The following density and volume per atom of 11 crystals of space group R-3m come from calculations I ran in the unnamed plane-wave code with PBE. The mean atomic mass is not a calculated result but follows directly from the formula.

| crystal | density (g/cm³) | mean atomic mass (u) | volume per atom (Å³) |
|---|---|---|---|
| B6C | 2.3 | 11.0 | 7.79 |
| Si3F2 | 3.0 | 24.5 | 13.51 |
| Be2S5 | 2.6 | 25.5 | 16.32 |
| Be2CdO3 | 3.3 | 29.7 | 15.12 |
| V3F | 5.4 | 43.0 | 13.16 |
| BeSe2 | 3.2 | 55.7 | 28.58 |
| NaSe3 | 4.4 | 65.0 | 24.61 |
| Rb2BrCl | 2.9 | 71.6 | 40.31 |
| GeSe5 | 5.1 | 77.9 | 25.32 |
| MgW | 10.0 | 104.1 | 17.29 |
| LaTaTl3 | 8.6 | 186.6 | 35.90 |

I see a general tendency for mean atomic mass and volume per atom to increase together. The tendency does not hold for MgW and BeSe2. Although MgW has the higher mean atomic mass, 104.1 u compared with 55.7 u, its volume per atom of 17.29 Å³ is smaller than the 28.58 Å³ of BeSe2. The volume per atom ranges from 7.79 Å³ for B6C to 40.31 Å³ for Rb2BrCl. Because PBE usually gives slightly larger volumes than measured, the densities here are likely slightly too low.